For 15 films that contain bismuth, the following table gives the ionisation energy and surface energy. All values were calculated with PBEsol, using VASP.

| crystal | crystal structure | film | ionisation energy (eV) | surface energy (J/m²) |
|---|---|---|---|---|
| Bi2Sb2Te5S(010) | Cm | 4.3 Å | 4.80 | 0.27 |
| LiBiTeSe(100) | Pmn2_1 | 8.9 Å | 4.93 | 0.27 |
| Li3Bi(0001) | P6_3/mmc | 8.5 Å | 3.03 | 0.37 |
| K2ZnCdBi2(11-20) | P-6m2 | 7.2 Å | 3.78 | 0.38 |
| In2BiP(11-20) | R3m | 6.6 Å | 4.59 | 0.40 |
| CuBiS2(100) | Pnma | 12.3 Å | 4.54 | 0.41 |
| In5BiSb4(100) | Imm2 | 7.0 Å | 4.51 | 0.44 |
| Ga2In2BiP3(010) | Cm | 10.2 Å | 4.69 | 0.47 |
| BaNaBi(10-10) | P-62m | 14.8 Å | 2.74 | 0.55 |
| BiAsO4(001) | I4_1/a | 8.7 Å | 7.28 | 0.56 |
| Ca2AuBi(110) | Heusler | 5.3 Å | 3.24 | 0.59 |
| TiAlBi2O6(11-20) | R-3 | 5.5 Å | 3.59 | 0.61 |
| In2Ag3BiO6(010) | C2/m | 10.2 Å | 5.15 | 0.82 |
| Li3LaBi2(10-10) | P-3m1 | 16.2 Å | 3.75 | 0.90 |
| Y2PdPtBi2(11-20) | R3m | 9.4 Å | 3.62 | 1.17 |

The surface energy and the ionisation energy of these crystals do not appear to be related in any clear way.